Exercise: density of states near the Fermi level and defect formation energy for a set of point defects in crystals that contain tungsten

In the table, 12 point defects in crystals that contain tungsten appear with their density of states near the Fermi level and defect formation energy. Each value was calculated with PBEsol in CP2K.

\begin{tabular}{lrrrr}
\hline
crystal & crystal structure & defect & DOS within 0.4 eV of the Fermi level (states/eV per atom) & defect formation energy (eV) \\
\hline
WMoSi4 & Cmmm & Mo-on-W antisite, cell of 36 atoms & 0.123 & -0.3 \\
ZrNbW2N4 & Pmm2 & N vacancy (next to 2 Nb, 3 W and 1 Zr), cell of 31 atoms & 0.298 & 2.0 \\
Ta2Nb3WC3N3 & P31m & N interstitial, cell of 37 atoms & 0.309 & 3.1 \\
NbW2Si6 & C222 & Si vacancy (next to 3 Nb, 5 Si and 2 W), cell of 35 atoms & 0.330 & 1.9 \\
WSiGe & P4/nmm & O interstitial, cell of 25 atoms & 0.330 & 4.6 \\
WSiC2 & P6\_3mc & W-on-Si antisite, cell of 32 atoms & 0.397 & 1.3 \\
W2As3 & C2/m & W vacancy (6-fold site), cell of 29 atoms & 0.407 & 1.4 \\
WN & WC type & B interstitial, cell of 37 atoms & 0.421 & 2.9 \\
WMoN2 & P-6m2 & W-on-Mo antisite, cell of 32 atoms & 0.515 & 0.4 \\
NbW3Mo3 & R3m & Mo vacancy (next to 3 Mo, 3 Nb and 2 W), cell of 27 atoms & 0.559 & 3.8 \\
MgW & Cmmm & Mg vacancy, −1.5\% biaxial strain in the (001) plane, cell of 35 atoms & 0.599 & 0.5 \\
TaNbW2 & P2/m & Nb-on-W antisite, cell of 32 atoms & 0.693 & 0.1 \\
\hline
\end{tabular}

Knowing the density of states near the Fermi level of a crystal in this set did not tell us much about its defect formation energy. We treated the defects as neutral and referred their energies to the pure elements as the source and sink of atoms.